## Density of states near the Fermi level, mean nearest-neighbour distance and density for crystals of space group I4_1/amd

For 7 crystals of space group I4_1/amd, the density of states near the Fermi level, mean nearest-neighbour distance and density were calculated in VASP at the rev-vdW-DF2 level and are listed in the table. Unlike the other columns, the mean atomic mass needs no calculation and follows from the formula.

```
crystal  DOS within 0.2 eV of the Fermi level (states/eV per atom)  mean atomic mass (u)  mean nearest-neighbour distance (Å)  density (g/cm³)
TaO2                                                          0.23                    71                                 2.02             10.0
WB                                                            0.31                    97                                 2.11             15.5
MoB                                                           0.34                    53                                 2.09              8.6
CrB                                                           0.54                    31                                 1.96              6.3
MoO2                                                          0.55                    43                                 2.01              5.5
FeB                                                           0.73                    33                                 1.96              7.0
CuO2                                                          1.02                    32                                 1.86              4.9
```

Of all entries, WB reaches the highest density with 15.5 g/cm³, while CuO2 stays at 4.9 g/cm³, the lowest value listed. There is a general tendency for the density of states near the Fermi level to be lower in crystals where the density is higher. WB and TaO2 break the pattern. WB has the higher density, 15.5 g/cm³ to 10.0 g/cm³, but its density of states near the Fermi level is higher, 0.31 states/eV per atom to 0.23 states/eV per atom.